### Maximum gap near the Fermi level, distance to the site's neighbours and maximum atomic spin moment of point defects in crystals that contain zinc

Each row is one of 12 point defects in crystals that contain zinc. The columns give the maximum gap near the Fermi level, distance to the site's neighbours and maximum atomic spin moment. These are calculated values, obtained with PBE in VASP 6.6.1.

| crystal | crystal structure | defect | max. gap near the Fermi level (eV) | mean distance to neighbours (Å) | max. spin moment of an atom (μB) |
|---|---|---|---|---|---|
| ZnAlGaO4 | R3m | 6.25% N | 1.316 | 1.827 | 0.49 |
| MgZnO2 | P3m1 | 4.17% N | 1.101 | 1.995 | 0.38 |
| MgZn2O3 | P3m1 | 8.33% N | 0.981 | 2.019 | 0.45 |
| MgZnF4 | Cmmm | Li-doped, cell of 24 atoms | 5.462 | 2.067 | 0.10 |
| Mg3ZnO4 | P2_1/m | N-doped, cell of 32 atoms | 2.374 | 2.140 | 0.39 |
| Mg2ZnCdO4 | P4mm | Cu-doped, cell of 32 atoms | 0.232 | 2.174 | 0.53 |
| ZnGeO3 | R-3 | Ag-doped, cell of 40 atoms | 1.022 | 2.182 | 0.42 |
| MgZnGe2O6 | R3 | Ag-doped, cell of 40 atoms | 1.380 | 2.265 | 0.43 |
| Li2ZnSnSe4 | I-4 | Fe-doped, cell of 32 atoms | 0.539 | 2.425 | 3.25 |
| ZnSe | wurtzite | 5.56% Fe, +2% biaxial strain in the (0001) plane | 0.686 | 2.480 | 3.29 |
| MgZnSeS | Pmm2 | As-doped, cell of 32 atoms | 1.091 | 2.539 | 0.30 |
| ZnCdTe2 | R3m | 14.3% Mn | 0.634 | 2.753 | 4.22 |

Li-doped MgZnF4 has the largest maximum gap near the Fermi level in the table, 5.462 eV. Cu-doped Mg2ZnCdO4 has the smallest maximum gap near the Fermi level, 0.232 eV. Crystals with a larger maximum gap near the Fermi level mostly have a smaller maximum atomic spin moment. There are exceptions. Compare ZnAlGaO4 with 6.25% N and Ag-doped ZnGeO3. ZnAlGaO4 with 6.25% N has the larger maximum gap near the Fermi level, 1.316 eV against 1.022 eV. But its maximum atomic spin moment is larger, 0.49 μB against 0.42 μB.